## Lattice parameters a of crystals of space group Cmmm that contain phosphorus

Unnamed-code calculations with r2SCAN gave the lattice parameters a of the 11 crystals of space group Cmmm that contain phosphorus tabulated below. The mean atomic mass is not calculated but follows from the formula. Not all of these crystals need be makeable. Calculations of this kind do not decide that, and some exist only on paper.

| crystal | a (Å) | mean atomic mass (u) |
|---|---|---|
| InPO4 | 6.249 | 34.96 |
| TaPO4 | 6.500 | 45.99 |
| NbPO4 | 6.537 | 31.31 |
| SbPO4 | 6.753 | 36.12 |
| BiPO4 | 6.859 | 50.66 |
| GaIn3P4 | 7.677 | 67.26 |
| Al4SbAs2P | 7.686 | 51.31 |
| Al2In2SbAs2P | 7.981 | 73.27 |
| In4SbAs2P | 8.223 | 95.23 |
| Mo2P3F3 | 8.615 | 42.73 |
| NbPSe4 | 8.641 | 73.29 |

Mean atomic mass and lattice parameter a tend to rise together: a higher mean atomic mass mostly means a larger lattice parameter a. The tendency fails for GaIn3P4 compared with Mo2P3F3: mean atomic mass 67.26 u against 42.73 u, yet lattice parameter a 7.677 Å against 8.615 Å, so its lattice parameter a is smaller despite its higher mean atomic mass. TaPO4 is also an exception: its mean atomic mass is higher than that of SbPO4 (45.99 u against 36.12 u), yet its lattice parameter a, 6.500 Å, is smaller than the 6.753 Å of SbPO4. The largest lattice parameter a belongs to NbPSe4 (8.641 Å), the smallest lattice parameter a to InPO4 (6.249 Å). Of the crystals, 5 contain oxygen. Their mean lattice parameter a is 6.580 Å, against 8.137 Å for the rest.